## Table of density and lattice parameter a for crystals of space group Cmme that contain oxygen

This entry collects the density and lattice parameter a of 11 crystals of space group Cmme that contain oxygen. The values are results of PBEsol calculations performed with VASP.

```
crystal  density (g/cm³)  a (Å)
Y3TaO7             6.653   7.36
NaAuO              7.066   6.90
TlCuO              8.308   6.85
CaAgO2             5.709   6.82
InAuO              9.210   6.20
InAg3O2            7.245   6.14
LiAgO              5.040   6.11
MgCuO2             5.331   6.01
InCu3O2            6.281   5.95
Li3InO2            3.355   5.92
LiCuO              3.924   5.49
```

- A tendency is apparent: the lattice parameter a is mostly larger in those crystals where the density is higher.
- Compare InAuO and Y3TaO7: the density is higher for InAuO (9.210 g/cm³ against 6.653 g/cm³), whereas the lattice parameter a of InAuO is smaller (6.20 Å against 7.36 Å). This does not follow the tendency.
- A mean density of 4.106 g/cm³ is found for the 3 crystals that contain lithium, and one of 6.975 g/cm³ for all other crystals in the table.
- At the upper end of the range in density stands InAuO, with 9.210 g/cm³. At the lower end stands Li3InO2, with 3.355 g/cm³.